Listing of formation energy and maximum zone-centre phonon frequency without LO shift for crystals of three elements

All values below come from rVV10 calculations in the unnamed plane-wave code and give the formation energy and maximum zone-centre phonon frequency without LO shift of 9 crystals of three elements.

| crystal | structure | formation energy (eV/atom) | max. phonon at Γ, no LO shift (cm⁻¹) |
|---|---|---|---|
| Hg2SeS | R-3m | −0.0641 | 173.1 |
| Pb2TeO | P-4m2 | −0.1546 | 131.1 |
| GeBi2Te4 | R-3m | −0.1887 | 139.7 |
| BiTeI | P3m1 | −0.5315 | 142.8 |
| TiGeSe4 | P2/m | −0.5579 | 262.3 |
| TaWSe4 | P-3m1 | −0.5840 | 278.9 |
| V3Se2S4 | P-3m1 | −0.8678 | 386.0 |
| Sn3I5Br | P3m1 | −0.9106 | 145.7 |
| MgSn3O4 | P4mm | −1.6736 | 594.2 |

The formation energy is highest for Hg2SeS, at −0.0641 eV/atom, and lowest for MgSn3O4, at −1.6736 eV/atom. Crystals with a higher maximum zone-centre phonon frequency without LO shift tend to have a lower formation energy.

Not every pair follows the rule. The maximum zone-centre phonon frequency without LO shift of Hg2SeS is higher than that of GeBi2Te4, 173.1 cm⁻¹ against 139.7 cm⁻¹, yet its formation energy, −0.0641 eV/atom, is higher than that of GeBi2Te4, −0.1887 eV/atom. A further exception involves TiGeSe4 and Sn3I5Br. Of the two, TiGeSe4 has the higher maximum zone-centre phonon frequency without LO shift (262.3 cm⁻¹ versus 145.7 cm⁻¹) and yet the higher formation energy (−0.5579 eV/atom versus −0.9106 eV/atom). Crystals that contain tellurium (3 in the table) average −0.2916 eV/atom in formation energy, against −0.7763 eV/atom for the others.